# Calculated change in volume per atom and maximum gap near the Fermi level of point defects in crystals that contain oxygen

For 17 point defects in crystals that contain oxygen, the change in volume per atom and maximum gap near the Fermi level have been calculated with r2SCAN, using the unnamed code. The results are collected in the table below.

```json
[
  {"crystal": "Al2O3", "crystal structure": "C2/m", "defect": "Zn-doped, cell of 40 atoms", "change in volume (%)": 1.183, "max. gap near the Fermi level (eV)": 5.17},
  {"crystal": "SiO2", "crystal structure": "P3_221", "defect": "Bi-doped, cell of 27 atoms", "change in volume (%)": 7.954, "max. gap near the Fermi level (eV)": 4.38},
  {"crystal": "LiTaO3", "crystal structure": "R3c", "defect": "Zn-doped, cell of 70 atoms", "change in volume (%)": 0.589, "max. gap near the Fermi level (eV)": 4.16},
  {"crystal": "BaZrO3", "crystal structure": "I4/mcm", "defect": "Ta-doped, cell of 40 atoms", "change in volume (%)": -0.927, "max. gap near the Fermi level (eV)": 3.55},
  {"crystal": "ZnWO4", "crystal structure": "P2/c", "defect": "S-doped, cell of 24 atoms", "change in volume (%)": 16.138, "max. gap near the Fermi level (eV)": 2.76},
  {"crystal": "HfSiO4", "crystal structure": "I4_1/amd", "defect": "Rh-doped, cell of 48 atoms", "change in volume (%)": -0.208, "max. gap near the Fermi level (eV)": 2.64},
  {"crystal": "HfO2", "crystal structure": "P4_2/nmc", "defect": "Cr-doped, cell of 24 atoms", "change in volume (%)": -2.485, "max. gap near the Fermi level (eV)": 2.50},
  {"crystal": "CaGe2O5", "crystal structure": "P-1", "defect": "10% Se", "change in volume (%)": 9.123, "max. gap near the Fermi level (eV)": 2.44},
  {"crystal": "Mg2ZnO3", "crystal structure": "P-3m1", "defect": "Cu-doped, cell of 54 atoms", "change in volume (%)": -0.104, "max. gap near the Fermi level (eV)": 2.40},
  {"crystal": "LiNbO3", "crystal structure": "R3c", "defect": "12.5% Te", "change in volume (%)": 0.304, "max. gap near the Fermi level (eV)": 2.27},
  {"crystal": "MgZnO2", "crystal structure": "P-4m2", "defect": "25% Ga", "change in volume (%)": 1.849, "max. gap near the Fermi level (eV)": 2.09},
  {"crystal": "ZrSO", "crystal structure": "P4/nmm", "defect": "Lu-doped, cell of 24 atoms", "change in volume (%)": 1.179, "max. gap near the Fermi level (eV)": 1.43},
  {"crystal": "Ba2In2O5", "crystal structure": "Ima2", "defect": "Se-doped, cell of 36 atoms", "change in volume (%)": 4.428, "max. gap near the Fermi level (eV)": 1.22},
  {"crystal": "BaCu2O2", "crystal structure": "I4_1/amd", "defect": "P-doped, cell of 30 atoms", "change in volume (%)": 4.154, "max. gap near the Fermi level (eV)": 1.05},
  {"crystal": "ZnO", "crystal structure": "zinc blende", "defect": "Te-doped, cell of 32 atoms", "change in volume (%)": 5.775, "max. gap near the Fermi level (eV)": 0.76},
  {"crystal": "Ga3InCu4O8", "crystal structure": "P2/m", "defect": "Zn-doped, cell of 32 atoms", "change in volume (%)": 1.276, "max. gap near the Fermi level (eV)": 0.61},
  {"crystal": "Zn3CdO4", "crystal structure": "P3m1", "defect": "F-doped, cell of 48 atoms", "change in volume (%)": 1.117, "max. gap near the Fermi level (eV)": 0.23}
]
```

Among all entries, the maximum gap near the Fermi level is largest for Zn-doped Al2O3, with 5.17 eV, and smallest for F-doped Zn3CdO4, with 0.23 eV. For these crystals, maximum gap near the Fermi level and change in volume per atom appear to vary independently of each other.